Calculated band gaps of crystals that contain yttrium

This table gives the band gaps of 8 crystals that contain yttrium as calculated with WC in FLEUR MaX-R8.1. Structural relaxation was not part of these runs. It had been done before, with r2SCAN. The column of mean atomic mass comes from the formula, not from the calculations.

```
crystal           band gap (eV)  mean atomic mass (u)
YHg (R-3m)                  0.0                 144.7
YHfN2 (R-3m)                0.0                  73.9
YIn4N5 (I4/m)               0.5                  61.8
LaYO3 (P-6m2)               1.8                  55.2
Lu2YSc3O9 (P3m1)            3.3                  47.8
KYSn2O6 (Amm2)              1.4                  46.1
YGa5N6 (P-3m1)              0.5                  43.5
Y2Sc3N5 (Immm)              0.0                  38.3
```

A mean band gap of 2.2 eV is found for the 3 crystals that contain oxygen, compared with 0.2 eV for all others. Between the band gap and the mean atomic mass, no consistent trend can be seen here.